### Films with (010) faces that contain arsenic and their calculated electron affinity and minimum direct gap

The table below lists the electron affinity and minimum direct gap of 8 films with (010) faces that contain arsenic, as calculated with HSE06@PBE in GPAW 26.7.0. Before these calculations, the structures were relaxed with a different method, PBEsol.

```
crystal	crystal structure	film	electron affinity (eV)	minimum direct gap (eV)
AlIn4As2P3(010)	Cm	6.2 Å	4.499	1.288
Ga3As2P(010)	Imm2	17.8 Å	3.842	1.916
Ga2AsP(010)	Cm	5.9 Å	4.296	2.033
GaIn2AsP2(010)	Imm2	12.3 Å	3.766	1.577
BaGa2As2(010)	P2_1/c	19.7 Å	2.413	1.429
Ga4InAs2P3(010)	Cm	5.9 Å	4.612	1.423
AlGa2As3(010)	Cm	12.1 Å	3.849	1.824
AlGaIn2As4(010)	Cm	8.3 Å	3.704	1.775
```

The minimum direct gap ranges from 1.288 eV for AlIn4As2P3(010) to 2.033 eV for Ga2AsP(010). For these crystals, knowing the minimum direct gap tells us little about the electron affinity. The minimum direct gap hardly distinguishes BaGa2As2(010) (1.429 eV) from Ga4InAs2P3(010) (1.423 eV). The electron affinity, however, does: 2.413 eV for BaGa2As2(010), 4.612 eV for Ga4InAs2P3(010). Averaged over the 4 crystals that contain indium, the minimum direct gap is 1.516 eV. For the remaining crystals the mean is 1.800 eV.